The table lists the defect formation energy and outward shift of the neighbours of 8 point defects in crystals that contain aluminium, calculated with PBEsol in VASP.

```
crystal     crystal structure                                                                                        defect  defect formation energy (eV)  mean outward shift of neighbours (Å)
AlBSb2                    R3m                                                                   B vacancy, cell of 27 atoms                        -1.368                                -0.180
Al2GaIn2P5               Imm2                                                           Al-on-In antisite, cell of 30 atoms                        -0.709                                -0.135
CaAl2             cubic Laves                                                           Al-on-Ca antisite, cell of 24 atoms                         0.641                                -0.024
AlInSbN                   R3m                                                           In-on-Al antisite, cell of 28 atoms                         1.235                                 0.127
Ti2AlPt2As             Pmn2_1                       Al-on-Ti antisite (next to 2 Al, 3 As, 6 Pt and 4 Ti), cell of 24 atoms                         1.952                                 0.006
SrAl2Si2                P-3m1                                                                  Sr vacancy, cell of 29 atoms                         3.581                                -0.046
ScAlN2                   Cmmm  N vacancy (next to 2 Al and 4 Sc), +1.6% biaxial strain in the (110) plane, cell of 31 atoms                         3.679                                 0.060
LaAlO3                   Imma                                                                  La vacancy, cell of 39 atoms                        12.462                                 0.094
```

A larger outward shift of the neighbours mostly goes with a higher defect formation energy in these crystals. Counter to this, the In-on-Al antisite in AlInSbN combines a larger outward shift of the neighbours than the Sr vacancy in SrAl2Si2 (0.127 Å against -0.046 Å) with a lower defect formation energy (1.235 eV against 3.581 eV). Extremes of defect formation energy: maximum 12.462 eV (the La vacancy in LaAlO3), minimum -1.368 eV (the B vacancy in AlBSb2). Defects: neutral. Reference for exchanged atoms: the pure elements.